**Results for crystals of space group P2/m that contain chlorine: mean nearest-neighbour distance, formation energy and lattice parameter b**

For 9 crystals of space group P2/m that contain chlorine, the mean nearest-neighbour distance, formation energy and lattice parameter b given here were obtained from calculations with PBEsol, performed in GPAW. The mean atomic mass given in the table is not a result of the calculations. It follows directly from the chemical formula.

| crystal | mean atomic mass (u) | mean nearest-neighbour distance (Å) | formation energy (eV/atom) | b (Å) |
|---|---|---|---|---|
| VCuCl2F | 40.88 | 2.22 | −1.047 | 3.44 |
| NaMgHCl2 | 23.84 | 2.35 | −1.310 | 3.55 |
| NbCrAs2Cl2 | 60.94 | 2.43 | −0.474 | 3.30 |
| NbVAs2Cl2 | 60.77 | 2.45 | −0.645 | 3.27 |
| TiNbAs2Cl2 | 60.25 | 2.49 | −0.844 | 3.23 |
| MnGaSe2Cl | 63.61 | 2.52 | −0.345 | 3.59 |
| Na3Li3I2Cl4 | 40.45 | 2.72 | −1.669 | 4.00 |
| SnPbPCl | 98.08 | 2.87 | −0.404 | 4.14 |
| Sn2Pb2P2BrCl | 103.64 | 2.89 | −0.385 | 4.16 |

As a rule, though with some deviations, the crystals whose mean nearest-neighbour distance is larger are also those whose lattice parameter b is larger. A counterexample is provided by TiNbAs2Cl2 and VCuCl2F. With a mean nearest-neighbour distance of 2.49 Å, TiNbAs2Cl2 exceeds the 2.22 Å of VCuCl2F in this respect, yet its lattice parameter b is smaller: 3.23 Å, as opposed to 3.44 Å for VCuCl2F.